The volume per atom and net spin moment per atom of 15 crystals that contain phosphorus were calculated with PBE in VASP 6.6.1 and are listed below.

| crystal | volume per atom (Å³) | net moment per atom (μB) |
|---|---|---|
| GdYP2 (R-3m) | 23.2 | 1.7 |
| TiMn6P4 (P-6m2) | 11.9 | 0.7 |
| V6As3P (Cmc2_1) | 14.4 | 0.0 |
| Lu2V3Cu9P7 (Pm) | 13.6 | 0.1 |
| Sr4NiPd4P5 (Cmcm) | 20.1 | 0.0 |
| Hf4Ni3As6P2 (P-4m2) | 16.4 | 0.0 |
| BaMnBiP (I4/mmm) | 27.8 | 0.9 |
| Sc2Fe7P4 (Pmn2_1) | 12.5 | 0.4 |
| MnFe2Ni3P2 (C2) | 11.2 | 0.8 |
| MnCrP2 (P-3m1) | 12.4 | 0.3 |
| MgCoPCl (I-4m2) | 18.1 | 0.5 |
| Mn2ZnIr5P2 (Pbam) | 14.5 | 0.0 |
| Mn4As2P (Cmcm) | 13.6 | 1.3 |
| ScFe2P2 (P4/nmm) | 13.1 | 0.0 |
| CaFeP (P-6m2) | 18.4 | 0.6 |

The net spin moment per atom does not follow the volume per atom in any clear way. Of all entries, BaMnBiP has the largest volume per atom and MnFe2Ni3P2 the smallest: 27.8 Å³ and 11.2 Å³. It remains open from these calculations whether all of these crystals can be made. Some of them are known only on paper.